**Crystals of three elements: volume per atom and formation energy**

The following table gathers 13 crystals of three elements, together with their volume per atom and formation energy as calculated at the SCAN level in VASP. Keep in mind that the mean atomic mass needs no calculation at all: the formula alone determines it.

| crystal | structure | volume per atom (Å³) | mean atomic mass (u) | formation energy (eV/atom) |
|---|---|---|---|---|
| CaTiO3 | cubic perovskite | 11.5 | 27.2 | -3.456 |
| BeSO4 | I-4 | 11.5 | 17.5 | -2.094 |
| TiPbO4 | Cmmm | 12.1 | 53.2 | -2.125 |
| FeRuSi4 | Pmma | 13.1 | 44.9 | -0.362 |
| BaTaO3 | cubic perovskite | 13.7 | 73.3 | -3.132 |
| Ta2SiC | Pmm2 | 14.2 | 100.5 | -0.131 |
| Mg3SiO | Pm-3m | 14.4 | 23.4 | -1.150 |
| Si2GeC | I2_12_12_1 | 15.3 | 35.2 | 0.240 |
| Rb2PtF6 | P-3m1 | 15.9 | 53.3 | -2.421 |
| Hf2Al3Rh | R-3m | 16.4 | 90.1 | -0.770 |
| Ga2SbAs | P-4m2 | 25.7 | 84.0 | -0.232 |
| MgPb3Se4 | Pm-3m | 27.4 | 120.2 | -0.720 |
| GaInTe2 | P4/mmm | 27.6 | 109.9 | -0.225 |

Compare Ta2SiC and Mg3SiO: their volume per atom is almost the same (14.2 Å³ and 14.4 Å³), but their mean atomic mass clearly differs, 100.5 u against 23.4 u. Crystals with a larger volume per atom tend to have a higher mean atomic mass as well.

Contrary to this tendency, Mg3SiO has a larger volume per atom than TiPbO4 (14.4 Å³ against 12.1 Å³), while its mean atomic mass is lower (23.4 u against 53.2 u). A mean volume per atom of 12.6 Å³ is found for the 5 crystals that contain oxygen, against 19.4 Å³ for all the others.